The table below lists the minimum direct gap, electron affinity and ionisation energy of 8 films that contain oxygen, as calculated with PBE in GPAW 26.7.0. Prior to these calculations, all structures were relaxed with PBEsol.

| crystal | crystal structure | film | minimum direct gap (eV) | electron affinity (eV) | ionisation energy (eV) |
|---|---|---|---|---|---|
| BaO(001) | rock salt | 14.0 Å | 2.152 | 1.019 | 3.10 |
| HfTiO4(001) | P2/c | 7.6 Å | 2.182 | 3.815 | 6.00 |
| TiGeO4(100) | Cmmm | 9.6 Å | 1.142 | 6.310 | 7.45 |
| HfO2(100) | Pca2_1 | 10.4 Å | 4.189 | 2.944 | 7.13 |
| TiGe2O6(001) | C2 | 11.6 Å | 3.540 | 4.758 | 8.28 |
| In2Ge2O7(110) | C2/m | 15.7 Å | 1.771 | 5.616 | 7.24 |
| ZrHfO4(010) | Pc | 15.1 Å | 3.579 | 3.515 | 7.04 |
| SiO2(001) | P4_12_12 | 5.3 Å | 3.553 | 4.124 | 7.66 |

As a rule, though not without exceptions, the crystals with the larger electron affinity are also those with the higher ionisation energy. One exception is HfTiO4(001), compared with HfO2(100). Although the electron affinity of HfTiO4(001) is larger (3.815 eV against 2.944 eV), its ionisation energy (6.00 eV) is lower than that of HfO2(100) (7.13 eV). A second exception is given by TiGeO4(100) and TiGe2O6(001). Of the two, the larger electron affinity belongs to TiGeO4(100) (6.310 eV, against 4.758 eV for TiGe2O6(001)), while its ionisation energy of 7.45 eV is nonetheless lower than the 8.28 eV of TiGe2O6(001). At 6.310 eV, the electron affinity of TiGeO4(100) is the largest in this set. That of BaO(001), at 1.019 eV, is the smallest.